Here we look at 7 crystals that contain nickel. Their net spin moment per atom and density of states at the Fermi level, given in the table, come from calculations with PBE carried out in VASP 6.6.1. The calculations were done on structures relaxed beforehand with a separate method, PBEsol. Unlike the other columns, the mean atomic mass needs no calculation of this kind, since it follows from the formula.

```
crystal            mean atomic mass (u)  net moment per atom (μB)  DOS at the Fermi level (states/eV per atom)
Co2Ni3Cu (C2/m)                   59.58                       0.8                                          0.8
FeNi4Pt3 (I4/mmm)                109.48                       0.8                                          1.1
Mn2FeNi (P4/mmm)                  56.10                       1.9                                          0.9
Fe3Co2Ni2 (Cm)                    57.54                       1.8                                          1.1
Co4Ni4CN (P4/mmm)                 49.65                       0.8                                          1.2
FeCo2Ni3 (C2/m)                   58.30                       1.3                                          1.0
FeNi3B4 (Pm)                      34.40                       0.1                                          0.4
```

Sorting the crystals by density of states at the Fermi level leaves the net spin moment per atom scattered, so within this table the two are not clearly related. For the 4 crystals that contain cobalt, the density of states at the Fermi level averages 1.0 states/eV per atom, whereas the remaining crystals have a mean of 0.8 states/eV per atom. The density of states at the Fermi level ranges from 0.4 states/eV per atom for FeNi3B4 up to 1.2 states/eV per atom for Co4Ni4CN.